### Effective hole mass and elastic constant C12 in a set of crystals that contain aluminium

Here I have collected effective hole mass and elastic constant C12 for 8 crystals that contain aluminium. All values were calculated with LDA, using CP2K.

```
crystal	structure	hole mass (mₑ)	C12 (GPa)
AlGa2Sb3	I-4m2	0.08	21.4
Al2InSbP2	I-4m2	0.21	29.4
GaAlSb2	P3m1	0.11	36.4
AlInAsP	P3m1	0.17	49.9
AlAs	wurtzite	0.30	50.4
GaAl3As4	P-43m	0.20	54.3
Al4P3N	P-43m	0.39	78.5
Al3BiO6	R3	1.61	146.2
```

Of all entries, Al3BiO6 shows the highest elastic constant C12 (146.2 GPa) and AlGa2Sb3 the lowest (21.4 GPa). Broadly, a larger effective hole mass comes with a higher elastic constant C12 in this table, although the pattern is not strict. The tendency does not hold for Al2InSbP2 and AlInAsP. Although Al2InSbP2 has the larger effective hole mass, 0.21 mₑ compared with 0.17 mₑ, its elastic constant C12 of 29.4 GPa is lower than the 49.9 GPa of AlInAsP.